Sheets that contain sulfur and their calculated layer spacing, mean nearest-neighbour distance and minimum direct gap

Calculated values of layer spacing, mean nearest-neighbour distance and minimum direct gap are given below for 10 sheets that contain sulfur. All were obtained with PBE+D3(BJ) using Quantum ESPRESSO.

<table>
<tr><th>crystal</th><th>form</th><th>layer spacing (Å)</th><th>mean nearest-neighbour distance (Å)</th><th>minimum direct gap (eV)</th></tr>
<tr><td>Sb2Te2S</td><td>2 layers</td><td>9.6602</td><td>2.90</td><td>0.35</td></tr>
<tr><td>Bi2Se2S</td><td>parallel, Se over Bi</td><td>9.6950</td><td>2.87</td><td>0.67</td></tr>
<tr><td>Sb2TeSeS</td><td>3 layers</td><td>9.4416</td><td>2.83</td><td>0.24</td></tr>
<tr><td>Bi2S3</td><td>parallel, S over S</td><td>10.1286</td><td>2.78</td><td>1.10</td></tr>
<tr><td>InS</td><td>parallel, S over In</td><td>8.0513</td><td>2.53</td><td>1.40</td></tr>
<tr><td>GeSn3S8</td><td>2 layers</td><td>5.8063</td><td>2.51</td><td>1.17</td></tr>
<tr><td>GaInSeS</td><td>turned 180°, Se over a hollow</td><td>8.0155</td><td>2.51</td><td>1.14</td></tr>
<tr><td>CaBiS2F</td><td>2 layers</td><td>13.7487</td><td>2.51</td><td>0.55</td></tr>
<tr><td>Ga2SeS</td><td>parallel, S over Se</td><td>8.4494</td><td>2.41</td><td>1.88</td></tr>
<tr><td>BeSiCS</td><td>parallel, S over Be</td><td>5.7393</td><td>1.89</td><td>1.51</td></tr>
</table>

The mean nearest-neighbour distance is mostly smaller where the minimum direct gap is larger. Against this trend, the mean nearest-neighbour distance of Bi2S3 (2.78 Å) is larger than that of CaBiS2F (2.51 Å), even though the minimum direct gap of Bi2S3 (1.10 eV) is larger than that of CaBiS2F (0.55 eV). InS and GaInSeS also depart from the tendency. Although a larger minimum direct gap is found for InS (1.40 eV against 1.14 eV), its mean nearest-neighbour distance is larger, with 2.53 Å against 2.51 Å for GaInSeS. The largest mean nearest-neighbour distance in the table is found for Sb2Te2S (2.90 Å), the smallest for BeSiCS (1.89 Å).